Below, 10 films that contain lithium with their mean nearest-neighbour distance and surface energy, each value calculated at the PET-OMat-S level in UPET.

| crystal | crystal structure | film | mean nearest-neighbour distance (Å) | surface energy (J/m²) |
|---|---|---|---|---|
| LiTiFePt(110) | F-43m | 6.2 Å | 2.536 | 1.60 |
| LiPd(110) | CsCl type | 4.2 Å | 2.637 | 0.95 |
| Li2AlAg(110) | F-43m | 4.4 Å | 2.630 | 0.77 |
| NaLiCl2O8(010) | Amm2 | 6.8 Å | 1.575 | 0.10 |
| Li4SeS(11-20) | R-3m | 4.2 Å | 2.392 | 0.41 |
| Li2CrF6(100) | P4_2/mnm | 9.1 Å | 1.845 | 0.79 |
| LiLa2RuO6(010) | P2_1/c | 11.6 Å | 2.031 | 1.05 |
| Sr2LiGe3(010) | Pnnm | 17.6 Å | 2.814 | 0.34 |
| Li2GaRh(110) | F-43m | 6.3 Å | 2.519 | 1.00 |
| LiZn(111) | Fd-3m | 7.0 Å | 2.594 | 0.77 |

The largest mean nearest-neighbour distance in the table belongs to Sr2LiGe3(010) (2.814 Å), the smallest to NaLiCl2O8(010) (1.575 Å). There is no discernible trend of mean nearest-neighbour distance with surface energy among these entries.